## Table of band gap and effective electron mass for crystals that contain sodium

This table covers 11 crystals that contain sodium. It gives their band gap and effective electron mass, calculated with r2SCAN. The program was VASP. The geometries come from an earlier relaxation with PBEsol. The mass column needs no calculation. The formula fixes it.

| crystal | structure | band gap (eV) | electron mass (mₑ) | mean atomic mass (u) |
|---|---|---|---|---|
| Na3PN2O6 | Imm2 | 2.741 | 2.3 | 18.66 |
| Na2Li2SeO | R3m | 2.318 | 0.4 | 25.81 |
| KNaGeF6 | F-43m | 6.921 | 0.7 | 27.63 |
| NaV4SbO12 | P-1 | 1.476 | 3.5 | 30.03 |
| Na4IF3 | Pm-3m | 5.328 | 0.5 | 34.48 |
| KNaTaNbO6 | Pmmm | 2.294 | 0.4 | 43.19 |
| K2Na2I2O | I4/mmm | 1.982 | 0.3 | 56.28 |
| NaCrSe2 | R-3m | 1.077 | 0.4 | 58.23 |
| KNa4AgSb2 | R-3m | 0.844 | 0.5 | 60.31 |
| NaLaHf2O6 | P4/mmm | 4.160 | 0.8 | 61.49 |
| K3NaI4 | Pm-3m | 4.319 | 0.3 | 80.99 |

No consistent relation between the band gap and the mean atomic mass appears in this set. The band gap is largest for KNaGeF6, 6.921 eV, and smallest for KNa4AgSb2, 0.844 eV.